The band gap and effective hole mass shown here for 12 crystals that contain zinc were not measured but calculated, with mBJ as implemented in VASP 6.6.1. Before these calculations, the structures were relaxed with r2SCAN. The mean atomic mass given in the table was not a result of the calculations but followed directly from the chemical formula.

| crystal | band gap (eV) | mean atomic mass (u) | hole mass (mₑ) |
|---|---|---|---|
| Mg7ZnO8 (P2/m) | 5.7 | 22.72 | 2.7 |
| Mg3Zn3Al4N8 (C2) | 3.0 | 27.17 | 1.3 |
| Mg4Zn3O7 (R-3m) | 4.3 | 28.95 | 1.6 |
| V2ZnO6 (C2/m) | 2.7 | 29.25 | 1.5 |
| Sc2ZnS4 (spinel) | 1.7 | 40.50 | 0.6 |
| MgZn2SeS2 (I-4m2) | 3.5 | 49.69 | 0.6 |
| Sr2ZnP2 (I4/mmm) | 1.2 | 60.51 | 0.5 |
| ZnTlF3 (cubic perovskite) | 5.2 | 65.35 | 1.9 |
| Zn6Te5S (P31m) | 2.2 | 88.53 | 0.4 |
| Zn3CdHgSe5 (Imm2) | 1.7 | 90.40 | 0.4 |
| ZnCdTe2 (P3m1) | 1.9 | 108.25 | 0.4 |
| ZnHgTeSe (P3m1) | 0.5 | 118.14 | 0.2 |

The band gap ranged from 0.5 eV for ZnHgTeSe to 5.7 eV for Mg7ZnO8. On the whole, the effective hole mass increased with the band gap, so that crystals with a larger band gap mostly had a larger effective hole mass.

This did not hold for Zn6Te5S and Sc2ZnS4. The band gap of Zn6Te5S, 2.2 eV, exceeded that of Sc2ZnS4, 1.7 eV, but the effective hole mass of Zn6Te5S was smaller, at 0.4 mₑ against 0.6 mₑ. The 4 crystals that contain magnesium had a mean band gap of 4.1 eV, against 2.1 eV for the others.